## Volume per atom and maximum atomic spin moment of crystals that contain molybdenum

The table below lists the volume per atom and maximum atomic spin moment of 9 crystals that contain molybdenum, all calculated with r2SCAN in the unnamed plane-wave code.

| crystal | structure | volume per atom (Å³) | max. spin moment of an atom (μB) |
|---|---|---|---|
| TaCrMoC3 | P3m1 | 10.21 | 2.13 |
| ZrCrMoN3 | P3m1 | 10.43 | 2.41 |
| Li2CuWMoO8 | P1 | 10.65 | 0.68 |
| Co9Mo | P-6m2 | 11.27 | 1.93 |
| NbCo6Mo | P4/mmm | 11.83 | 1.64 |
| Ba2NiMoO6 | Fm-3m | 13.05 | 1.68 |
| Ba2FeMoO6 | Fm-3m | 13.11 | 3.74 |
| ZrHfMo2O8 | C222 | 13.54 | 1.16 |
| Fe3Mo3Sn2 | P-6m2 | 15.94 | 2.76 |

Of all entries, Ba2FeMoO6 shows the largest maximum atomic spin moment and Li2CuWMoO8 the smallest. There is no evident connection here between the volume per atom and the maximum atomic spin moment. With volumes per atom of 13.05 Å³ and 13.11 Å³, Ba2NiMoO6 and Ba2FeMoO6 are almost alike in this respect, but their maximum atomic spin moments, 1.68 μB and 3.74 μB, are clearly apart.